Work function, mean nearest-neighbour distance and in-plane Young's modulus of single layers from calculation

Here you find 8 single layers with their work function, mean nearest-neighbour distance and in-plane Young's modulus, each calculated with r2SCAN in GPAW.

\begin{tabular}{lrrr}
\hline
crystal & work function (eV) & mean nearest-neighbour distance (Å) & in-plane Young's modulus (N/m) \\
\hline
NbTe2 & 5.2 & 2.8068 & 63.98 \\
HfTeS & 5.0 & 2.6761 & 67.06 \\
TaMoTe4 & 5.1 & 2.7470 & 67.86 \\
TaTe2 & 5.0 & 2.8006 & 71.37 \\
WMoTe4 & 4.7 & 2.7217 & 86.96 \\
MoTeS & 4.5 & 2.5237 & 96.13 \\
MoSe2 & 4.7 & 2.5309 & 109.60 \\
MoSeS & 4.9 & 2.4511 & 119.83 \\
\hline
\end{tabular}

Sort the table by in-plane Young's modulus, and the mean nearest-neighbour distance mostly decreases along it. TaTe2 and HfTeS go against the tendency. The in-plane Young's modulus of TaTe2 is higher (71.37 N/m, compared with 67.06 N/m), and still its mean nearest-neighbour distance is larger: 2.8006 Å compared with 2.6761 Å.